## Minimum direct gap and volume per atom for a set of crystals of space group Cm

The table lists the minimum direct gap and volume per atom of 13 crystals of space group Cm, calculated with r2SCAN in VASP 6.6.1. The mean atomic mass requires no calculation beyond the formula.

| crystal | minimum direct gap (eV) | mean atomic mass (u) | volume per atom (Å³) |
|---|---|---|---|
| Hg5PbSe3S3 | 0.348 | 129 | 29.01 |
| Ge2As2Te3S2 | 0.371 | 82 | 27.62 |
| AlIn3As4 | 0.626 | 84 | 26.96 |
| In4AsP3 | 0.815 | 78 | 26.40 |
| Cd3Se2S | 1.163 | 88 | 27.73 |
| NaLiY2Te4 | 1.399 | 90 | 30.23 |
| Ba4Y2ScSbSe10 | 1.492 | 94 | 30.33 |
| Zn2Cd3Se2S3 | 1.520 | 72 | 24.15 |
| MgCd2Te2Se | 1.543 | 97 | 32.36 |
| MgVPO6 | 2.514 | 22 | 11.71 |
| ZrTiSnPb3O9 | 3.358 | 68 | 13.72 |
| Mg5Se2S3 | 3.596 | 38 | 23.95 |
| La3ScO6 | 4.101 | 56 | 15.96 |

In the table, MgCd2Te2Se has the largest volume per atom, at 32.36 Å³, and MgVPO6 has the smallest volume per atom, at 11.71 Å³. In most cases, a crystal whose mean atomic mass is higher also has a larger volume per atom. Compare Hg5PbSe3S3 with Ba4Y2ScSbSe10: the mean atomic mass is 129 u and 94 u, so Hg5PbSe3S3 has the higher mean atomic mass. The volume per atom of Hg5PbSe3S3 (29.01 Å³) is nevertheless smaller than that of Ba4Y2ScSbSe10 (30.33 Å³). Likewise, ZrTiSnPb3O9 has a higher mean atomic mass than Mg5Se2S3 (68 u vs. 38 u) and nevertheless a smaller volume per atom (13.72 Å³ vs. 23.95 Å³). Averaged over the 3 crystals that contain oxygen, the volume per atom is 13.80 Å³. Averaged over the others, it is 27.87 Å³.